Crystals of three elements: density of states near the Fermi level, mean nearest-neighbour distance and formation energy

Values of density of states near the Fermi level, mean nearest-neighbour distance and formation energy were computed with PBEsol in VASP 6.6.1 for 20 crystals of three elements. They are listed below. The mean atomic mass is not a result of the calculations. It follows directly from the chemical formula.

```
crystal   structure  mean atomic mass (u)  DOS within 0.2 eV of the Fermi level (states/eV per atom)  mean nearest-neighbour distance (Å)  formation energy (eV/atom)
V2SeO2       I4/mmm                  42.6                                                        0.5                                 2.16                     -1.5712
HfTi3N4        R-3m                  47.3                                                        0.4                                 2.13                     -1.9376
Ti2TaC3        Immm                  52.1                                                        0.3                                 2.16                     -0.8967
NbMo3N4       P-3m1                  54.6                                                        0.5                                 2.17                     -0.7805
CoPdSi2      Pmc2_1                  55.4                                                        0.3                                 2.30                     -0.6464
CaCo2Ge2     I4/mmm                  60.6                                                        0.4                                 2.46                     -0.5245
GdNi3B        Pm-3m                  68.8                                                        0.9                                 2.16                     -0.3756
NiPd5Si3       Amm2                  75.0                                                        0.2                                 2.42                     -0.6887
BaSiGe          R3m                  79.3                                                        0.3                                 2.82                     -0.3272
CeGa2Ni2     I4/mmm                  79.4                                                        1.6                                 2.51                     -0.4899
LiPbP      P4_2/mmc                  81.7                                                        0.2                                 2.54                     -0.1257
GaInAs2        Pmmn                  83.6                                                        0.6                                 2.54                      0.0209
TaAlNi         Cmmm                  88.9                                                        0.8                                 2.67                     -0.2513
NiRu2Mo       P-6m2                  89.2                                                        1.3                                 2.58                      0.1276
Fe3WSb4        P2/m                 104.8                                                        0.8                                 2.53                      0.1346
Tl2MoB2        Imm2                 105.3                                                        0.4                                 2.11                      0.6374
AuBiSe4        P2/m                 120.3                                                        0.2                                 2.55                     -0.1371
NbWMo          I4mm                 124.2                                                        0.4                                 2.73                     -0.0981
BaInSb       I4_1md                 124.6                                                        0.5                                 3.16                     -0.6109
GdMgIr4       F-43m                 158.4                                                        0.9                                 2.77                     -0.4975
```

The mean atomic mass and the mean nearest-neighbour distance tend to increase together: crystals with a higher mean atomic mass mostly have a larger mean nearest-neighbour distance. One exception is Tl2MoB2. Its mean atomic mass is higher than that of CaCo2Ge2 (105.3 u against 60.6 u), but its mean nearest-neighbour distance, 2.11 Å, is smaller than that of CaCo2Ge2, 2.46 Å. Fe3WSb4 and BaSiGe form another exception. Although Fe3WSb4 has a higher mean atomic mass than BaSiGe (104.8 u and 79.3 u), the mean nearest-neighbour distance of Fe3WSb4 (2.53 Å) is smaller than that of BaSiGe (2.82 Å). The largest mean nearest-neighbour distance in the table is that of BaInSb, 3.16 Å, and the smallest is that of Tl2MoB2, 2.11 Å.